Crystals of four elements: effective electron mass and minimum direct gap

The table below lists the effective electron mass and minimum direct gap of 16 crystals of four elements, calculated with GLLB-SC in GPAW. All calculations start from geometries relaxed with LDA.

\begin{tabular}{lrrr}
\hline
crystal & structure & electron mass (mₑ) & minimum direct gap (eV) \\
\hline
Zn5CdSe3S3 & Cm & 0.16 & 2.3 \\
Ge3TeSeS & P3m1 & 0.19 & 0.5 \\
HgPbTeSe & P3m1 & 0.20 & 0.7 \\
Mg3Cd4HgS8 & Pm & 0.23 & 2.8 \\
CsPbBr2F & P4/mmm & 0.26 & 3.0 \\
CdPbTeSe & P3m1 & 0.37 & 1.7 \\
ZnPbTeSe & P3m1 & 0.39 & 1.6 \\
MgPbTeSe & P3m1 & 0.46 & 2.2 \\
SrLi2GeS4 & I-42m & 0.47 & 3.7 \\
ScInCu2O4 & C2/m & 0.52 & 2.9 \\
BaSrZr2O6 & Fm-3m & 0.57 & 6.4 \\
Be3CdSe3S & R3m & 0.62 & 4.2 \\
BaZr2PbO6 & P4/mmm & 0.78 & 6.2 \\
Li2NbBiO6 & R3 & 0.82 & 3.5 \\
Ba3SrTa2O9 & P-3m1 & 0.91 & 6.3 \\
Sc2ZnSiO6 & I4/m & 1.44 & 4.7 \\
\hline
\end{tabular}

There is a general tendency for the minimum direct gap to be larger in crystals whose effective electron mass is larger. The tendency does not hold for ZnPbTeSe and Zn5CdSe3S3. Although the effective electron mass of ZnPbTeSe is larger (0.39 mₑ, compared with 0.16 mₑ), its minimum direct gap of 1.6 eV is smaller than the 2.3 eV of Zn5CdSe3S3.